Band gap, electron affinity and ionisation energy of films that contain sulfur

For this exercise we take 6 films that contain sulfur and tabulate their band gap, electron affinity and ionisation energy, values that were calculated with optB88-vdW using CP2K. Before these calculations, the structures were relaxed with PBE, a different method.

```
crystal         crystal structure    film  band gap (eV)  electron affinity (eV)  ionisation energy (eV)
NaYS2(11-20)                 R-3m   4.0 Å          3.023                     2.9                     5.9
NaS2(110)                   I-42d   6.9 Å          1.929                     3.4                     5.3
Pb2SeS(11-20)                R-3m   8.6 Å          1.269                     3.5                     4.8
Cu3AuSO(11-20)                R3m  13.1 Å          0.931                     4.5                     5.4
InCuSeS(010)                   Cc  12.2 Å          0.461                     4.7                     5.2
Pb6SeS5(010)                 C2/m  19.2 Å          0.236                     4.2                     4.4
```

Broadly speaking, the crystals with a larger band gap are those with a smaller electron affinity, though the link is a tendency rather than a rule. Cu3AuSO(11-20) and Pb6SeS5(010) go against this tendency. Cu3AuSO(11-20) has the larger band gap (0.931 eV against 0.236 eV), yet its electron affinity is larger: 4.5 eV against 4.2 eV. Taking the 3 crystals that contain selenium as one group, we find a mean band gap of 0.655 eV, and for all other crystals 1.961 eV.